Distance to the site's neighbours and substitution energy of point defects in crystals that contain cadmium: calculated values

For 14 point defects in crystals that contain cadmium, the distance to the site's neighbours and substitution energy were calculated with PBEsol, using VASP, and are listed below.

| crystal | crystal structure | defect | mean distance to neighbours (Å) | substitution energy (eV) |
|---|---|---|---|---|
| CdO | rock salt | Mg-doped, cell of 32 atoms | 2.2126 | -3.018 |
| ZnCdO2 | P3m1 | Ga-doped, −0.75% biaxial strain in the (0001) plane, cell of 36 atoms | 1.8962 | -1.178 |
| Li2CdAu | Heusler | Ag-doped, cell of 32 atoms | 2.6518 | 0.175 |
| Be3CdO4 | Pm | In-doped, cell of 32 atoms | 2.1759 | 0.296 |
| CaCdAu2 | Heusler | Ag-doped, cell of 32 atoms | 3.0008 | 0.528 |
| CdHgS2 | P6_3mc | Te-doped, cell of 32 atoms | 2.7429 | 0.648 |
| MgZnCd4S6 | P3m1 | Hg-doped, cell of 48 atoms | 2.5297 | 0.926 |
| Mg2Cd3Te5 | R3m | Ga-doped, cell of 30 atoms | 2.7616 | 0.952 |
| ZnCdSnO4 | Imma | Ga-doped, cell of 28 atoms | 2.0527 | 1.110 |
| CdTe | zinc blende | Ag-doped, cell of 32 atoms | 2.7310 | 1.176 |
| CdSe | zinc blende | Cu-doped, cell of 32 atoms | 2.3999 | 1.404 |
| ZnCd3Se4 | P-43m | V-doped, cell of 32 atoms | 2.4669 | 1.457 |
| ZnCd4Se2S3 | R3m | As-doped, cell of 30 atoms | 2.5617 | 2.292 |
| Zn2CdS3 | P3m1 | Sb-doped, cell of 24 atoms | 2.6719 | 2.678 |

The distance to the site's neighbours ranges from 1.8962 Å for Ga-doped ZnCdO2 to 3.0008 Å for Ag-doped CaCdAu2. The table shows no clear relation between the distance to the site's neighbours and the substitution energy. The mean distance to the site's neighbours is 2.0844 Å among the 4 crystals that contain oxygen and 2.6518 Å among the others. Ag-doped Li2CdAu and Sb-doped Zn2CdS3 have nearly the same distance to the site's neighbours (2.6518 Å and 2.6719 Å) but clearly different substitution energies (0.175 eV and 2.678 eV).

All defects carry no charge. Their energies refer to exchange of atoms with the pure elements.